### Computed distance to the site's neighbours and maximum gap near the Fermi level of point defects in crystals that contain tungsten

For 13 point defects in crystals that contain tungsten, distance to the site's neighbours and maximum gap near the Fermi level were calculated with r2SCAN in VASP. The table sums up what came out.

```
crystal   crystal structure                             defect  mean distance to neighbours (Å)  max. gap near the Fermi level (eV)
WMoSeS3                   –                    16.7% Sc, sheet                           2.5579                                0.87
Cu2WS4                    –                    6.25% As, sheet                           2.3953                                1.11
WO2                       –                     7.14% P, sheet                           2.4105                                1.26
WTe2                      –                      25% Ta, sheet                           2.7843                                0.60
SrWO4                I4_1/a                            6.25% N                           1.8587                                2.81
WO3                  P4/nmm         Lu-doped, cell of 32 atoms                           2.1121                                1.44
WMoTeS3                   –                    16.7% Ta, sheet                           2.4367                                1.34
CaWO4                I4_1/a         Nb-doped, cell of 24 atoms                           1.8660                                4.15
Lu6WO12                 R-3                            4.17% S                           2.5060                                2.50
Ba2ZnWO6              Fm-3m         Ta-doped, cell of 40 atoms                           1.9957                                3.24
MgWO4                  P2/c         Te-doped, cell of 24 atoms                           1.9380                                3.46
WS2                       –  As-doped, sheet, cell of 36 atoms                           2.5652                                1.85
HfWO5                    Cc         Ta-doped, cell of 28 atoms                           2.0149                                2.21
```

The largest maximum gap near the Fermi level in the table belongs to Nb-doped CaWO4, at 4.15 eV, and the smallest to WTe2 with 25% Ta, at 0.60 eV. In most cases a larger distance to the site's neighbours goes along with a smaller maximum gap near the Fermi level. Compare As-doped WS2 with Cu2WS4 with 6.25% As: As-doped WS2 has the larger distance to the site's neighbours, 2.5652 Å against 2.3953 Å, and still its maximum gap near the Fermi level is larger, 1.85 eV against 1.11 eV. If we split the table, the 8 crystals that contain oxygen come to 2.63 eV on average for maximum gap near the Fermi level, and the remaining ones to 1.15 eV.